### Computed maximum atomic spin moment, density and formation energy for crystals of space group I4/mmm

In a series of VASP calculations with PBEsol, the maximum atomic spin moment, density and formation energy were determined for 19 crystals of space group I4/mmm, and the table summarizes the outcome.

| crystal | max. spin moment of an atom (μB) | density (g/cm³) | formation energy (eV/atom) |
|---|---|---|---|
| Hf2CrCN2 | 2.2 | 11.5 | -1.2191 |
| Ti5In2CoN2 | 0.6 | 6.7 | -0.8656 |
| Rb3CrH6 | 2.8 | 3.1 | -0.1252 |
| FeCo2Ni | 2.5 | 9.1 | 0.0056 |
| Cs2CrCl4 | 3.6 | 3.7 | -1.6180 |
| Co4Rh | 1.7 | 10.1 | 0.0667 |
| Ba2La2MnO6 | 3.5 | 6.5 | -2.7063 |
| NdPt2Si2 | 3.0 | 11.4 | -1.0422 |
| Co4Pd | 1.7 | 10.1 | 0.0586 |
| ZrGa2Fe2 | 2.1 | 7.7 | -0.2929 |
| K2NiO2 | 1.2 | 2.9 | -1.1652 |
| Pr2CuS4 | 1.9 | 5.6 | -1.4519 |
| Mn2CoNi12Pd | 3.1 | 9.3 | -0.0176 |
| Fe2PdPt5 | 3.2 | 17.4 | -0.1676 |
| SrMnPbBi | 3.7 | 8.1 | -0.1342 |
| Mn3Al | 2.5 | 6.7 | -0.1109 |
| K3Mo2Br10O | 1.2 | 3.9 | -1.2685 |
| MnCo2NiPd12 | 3.8 | 11.3 | -0.0127 |
| SrFeSnBi | 2.3 | 7.4 | -0.1542 |

Within the table, MnCo2NiPd12 has the largest maximum atomic spin moment, at 3.8 μB, while Ti5In2CoN2 has the smallest, at 0.6 μB. The values of density give no useful indication of the maximum atomic spin moment within this set of crystals. The comparison of Hf2CrCN2 with MnCo2NiPd12 shows that a similar density (11.5 g/cm³ and 11.3 g/cm³) can go along with a distinctly different maximum atomic spin moment (2.2 μB and 3.8 μB). For the 5 crystals that contain manganese, the mean maximum atomic spin moment is 3.3 μB, and for all other crystals in the table it is 2.1 μB.